### Effective hole mass, effective electron mass and band gap of crystals that contain arsenic

We run LDA calculations in VASP on 8 crystals that contain arsenic and collect their effective hole mass, effective electron mass and band gap in the table below. We don't compute the mean atomic mass. It follows directly from the chemical formula.

| crystal | hole mass (mₑ) | electron mass (mₑ) | band gap (eV) | mean atomic mass (u) |
|---|---|---|---|---|
| AsPI6 (R3) | 0.8 | 0.40 | 1.74 | 108 |
| Ga4Sb2AsP (I-4) | 0.1 | 0.04 | 0.56 | 79 |
| In6AsP5 (P-4m2) | 0.1 | 0.03 | 0.40 | 77 |
| Ga3In2As3P2 (R3m) | 0.1 | 0.03 | 0.41 | 73 |
| AlGa4As5 (R3m) | 0.1 | 0.04 | 0.66 | 68 |
| Al2In2As3P (Pm) | 0.4 | 0.07 | 0.74 | 67 |
| NaAg2AsS4 (I-42m) | 0.6 | 0.18 | 0.76 | 55 |
| WAs2O7 (P2_1/c) | 2.0 | 1.13 | 2.60 | 45 |

The band gap runs from 0.40 eV for In6AsP5 up to 2.60 eV for WAs2O7. Effective electron mass and band gap tend to move together here: a larger effective electron mass usually comes with a larger band gap.

Band gaps from LDA usually come out smaller than measured ones.